The following table gives calculated values for the density of states near the Fermi level, mean nearest-neighbour distance and work function of 9 films that contain selenium. The calculations were carried out in the unnamed code with PBEsol.

| crystal | crystal structure | film | DOS within 0.2 eV of the Fermi level (states/eV per atom) | mean nearest-neighbour distance (Å) | work function (eV) |
|---|---|---|---|---|---|
| PdSe(11-20) | NiAs type | 3.8 Å | 0.986 | 2.473 | 4.7 |
| Co3TeSe3(001) | – | 11 Å, Te at the surface | 0.877 | 2.303 | 4.6 |
| Ti3SeS2(010) | Cm | 9.8 Å | 0.801 | 2.424 | 3.7 |
| TiSnSe(11-20) | P3m1 | 6.7 Å | 0.793 | 2.559 | 4.3 |
| ZrVSe4(010) | Pc | 6.3 Å | 0.520 | 2.403 | 5.3 |
| YSe(001) | rock salt | 11.4 Å | 0.510 | 2.845 | 2.9 |
| CuPSe(001) | Pnma | 10.7 Å | 0.475 | 2.219 | 5.1 |
| Ru2W2SeO7(010) | – | 14 Å, Se at the surface | 0.461 | 1.998 | 4.7 |
| Ba2TiMnSe6(10-10) | P-3m1 | 12.0 Å | 0.303 | 2.613 | 4.1 |

- Of the crystals in the table, ZrVSe4(010) has the largest work function, 5.3 eV, and YSe(001) has the smallest, 2.9 eV.
- When we compare work function and mean nearest-neighbour distance, we find that they tend to move in opposite directions: a larger work function mostly goes with a smaller mean nearest-neighbour distance.
- The tendency does not hold for every pair. Compare ZrVSe4(010) and Ru2W2SeO7(010): ZrVSe4(010) has the larger work function (5.3 eV against 4.7 eV), while its mean nearest-neighbour distance is larger (2.403 Å against 1.998 Å).